Calculated band gap and Young's modulus of crystals of space group Pnma

In this table you will find 8 crystals of space group Pnma. I computed their band gap and Young's modulus with PBE, running the unnamed code.

| crystal | band gap (eV) | Young's modulus (GPa) |
|---|---|---|
| PtSi | 0.0 | 178.80 |
| TiPtSi | 0.0 | 247.13 |
| ZrPtSi | 0.0 | 257.52 |
| HfPtSi | 0.0 | 258.63 |
| SrZnO2 | 2.1 | 126.40 |
| GaHO2 | 3.3 | 181.03 |
| SrMgO2 | 3.5 | 109.41 |
| HfSO5 | 4.2 | 86.40 |

The Young's modulus ranges from 86.40 GPa for HfSO5 up to 258.63 GPa for HfPtSi. Where the Young's modulus is higher, the band gap is mostly smaller. Compare GaHO2 and PtSi. The Young's modulus is 181.03 GPa for GaHO2 and 178.80 GPa for PtSi, the band gap 3.3 eV and 0.0 eV. Here the crystal with the higher Young's modulus has the larger band gap, contrary to the trend. Of the crystals in the table, 4 contain oxygen. Their mean Young's modulus is 125.81 GPa, against 235.52 GPa for the remaining ones.